The entries in the table are the mean nearest-neighbour distance and density of states near the Fermi level of 6 films with (010) faces, computed with vdW-DF in SIESTA.

| crystal | crystal structure | film | mean nearest-neighbour distance (Å) | DOS within 0.2 eV of the Fermi level (states/eV per atom) |
|---|---|---|---|---|
| LaAu(010) | Cmcm | 17.0 Å | 3.22 | 1.03 |
| WMo2(010) | – | 9 Å, Mo at the surface | 2.71 | 0.93 |
| TaWMo(010) | – | 9 Å, Ta at the surface | 2.70 | 0.72 |
| ReWMo(010) | – | 9 Å, Re at the surface | 2.68 | 0.98 |
| RuWMo(010) | – | 9 Å, Ru at the surface | 2.64 | 1.28 |
| TiCu2Mo(010) | Pmn2_1 | 9.6 Å | 2.58 | 0.91 |

The highest density of states near the Fermi level in the table belongs to RuWMo(010) (1.28 states/eV per atom), the lowest to TaWMo(010) (0.72 states/eV per atom). Knowing the density of states near the Fermi level of a crystal in this table tells us little about its mean nearest-neighbour distance.